For 10 crystals that contain hafnium, the table gives the density and bulk modulus as calculated with PBEsol in the unnamed code.

| crystal | density (g/cm³) | bulk modulus (GPa) |
|---|---|---|
| ZrHfSi2SeS (Imm2) | 7.1 | 120.84 |
| Zr3HfSi4Se2S2 (I4mm) | 6.3 | 123.41 |
| ZrHf2Pb3O9 (Cm) | 9.4 | 136.49 |
| HfTi3Ge2 (I4mm) | 7.8 | 137.11 |
| ZrHfSi4 (P-1) | 6.6 | 137.27 |
| HfGe2N4 (Cc) | 7.7 | 155.90 |
| HfMoC (P3m1) | 11.5 | 222.12 |
| Hf3TaC4 (P4/mmm) | 13.4 | 271.66 |
| HfTaNbC3 (P3m1) | 11.9 | 303.50 |
| HfWN2 (P-6m2) | 15.0 | 319.56 |

Where the bulk modulus is higher, the density is mostly higher as well. ZrHfSi4 runs against this tendency: its bulk modulus is higher than that of ZrHf2Pb3O9 (137.27 GPa vs. 136.49 GPa), but its density is lower (6.6 g/cm³ vs. 9.4 g/cm³). HfWN2 has the highest bulk modulus in the table (319.56 GPa), and ZrHfSi2SeS has the lowest bulk modulus (120.84 GPa). For the 4 crystals that contain zirconium, the mean bulk modulus is 129.50 GPa, compared with 234.98 GPa for the rest.